## Point defects in crystals that contain silicon and their calculated defect formation energy and maximum shift of a host atom

The table below lists the defect formation energy and maximum shift of a host atom of 9 point defects in crystals that contain silicon. All values were calculated with MACE-MPA-0 in MACE.

| crystal | crystal structure | defect | defect formation energy (eV) | max. shift of a host atom (Å) |
|---|---|---|---|---|
| Si2CN4 | Aea2 | Si vacancy, cell of 27 atoms | 10.2 | 1.241 |
| TiSi2O6 | C222 | Si vacancy, cell of 35 atoms | 13.0 | 1.167 |
| Sc2Si2O7 | C2/m | Sc vacancy, cell of 32 atoms | 13.4 | 0.687 |
| Li2SiO3 | Cmc2_1 | O vacancy (4-fold site), cell of 35 atoms | 5.9 | 0.506 |
| SiGeO4 | P2_12_12 | O vacancy (next to 1 Ge and 2 Si), cell of 23 atoms | 5.8 | 0.380 |
| Si3Ge5Sn2 | I-4m2 | Ge vacancy (site 1 of 3), cell of 29 atoms | 2.6 | 0.353 |
| SiGe3 | C2/m | Ge vacancy (site 2 of 6), cell of 31 atoms | 1.8 | 0.343 |
| Pt2Si3 | P6_3/mmc | Si vacancy (4-fold site), cell of 29 atoms | 0.6 | 0.131 |
| Si2Ge2Sn | Cm | Si-on-Ge antisite (next to 3 Si and 1 Sn), cell of 30 atoms | 0.0 | 0.045 |

Among the crystals in the table, the Sc vacancy in Sc2Si2O7 has the highest defect formation energy (13.4 eV) and the Si-on-Ge antisite in Si2Ge2Sn has the lowest defect formation energy (0.0 eV). In most cases, a larger maximum shift of a host atom goes together with a higher defect formation energy. The Si vacancy in Si2CN4 is an exception to this trend: its maximum shift of a host atom is larger than that of the Sc vacancy in Sc2Si2O7 (1.241 Å against 0.687 Å), yet its defect formation energy is lower (10.2 eV against 13.4 eV). For the 4 crystals that contain oxygen, the mean defect formation energy comes to 9.5 eV. The other crystals give a mean of 3.0 eV.

The defects are neutral, and their energies refer to atoms exchanged with the pure elements.